# The calculated density and volume per atom of a set of crystals of space group P-3m1

Using PBE in VASP 6.6.1, we calculated the density and volume per atom of 8 crystals of space group P-3m1, and the results are collected in the table below. The mean atomic mass needs no calculation of this kind, as it follows from the formula alone.

| crystal | mean atomic mass (u) | density (g/cm³) | volume per atom (Å³) |
|---|---|---|---|
| Mg2SiN2 | 20.9 | 3.21 | 10.8 |
| HfMoC2 | 74.6 | 10.38 | 11.9 |
| NaOs2 | 134.5 | 13.40 | 16.7 |
| Li2ZnO2 | 22.3 | 4.13 | 8.9 |
| Si3F2 | 24.5 | 2.29 | 17.8 |
| SiP7 | 30.6 | 3.08 | 16.5 |
| Ga2Te2S | 85.3 | 5.36 | 26.4 |
| Ge2Sb | 89.0 | 6.42 | 23.0 |

For volume per atom, Ga2Te2S sits at the upper end of the table with 26.4 Å³ and Li2ZnO2 at the lower end with 8.9 Å³. Where the mean atomic mass is higher, the volume per atom is usually larger as well. The comparison of HfMoC2 with Si3F2 goes against the trend. With 74.6 u to 24.5 u, HfMoC2 has the higher mean atomic mass, but with 11.9 Å³ to 17.8 Å³, its volume per atom is the smaller of the two.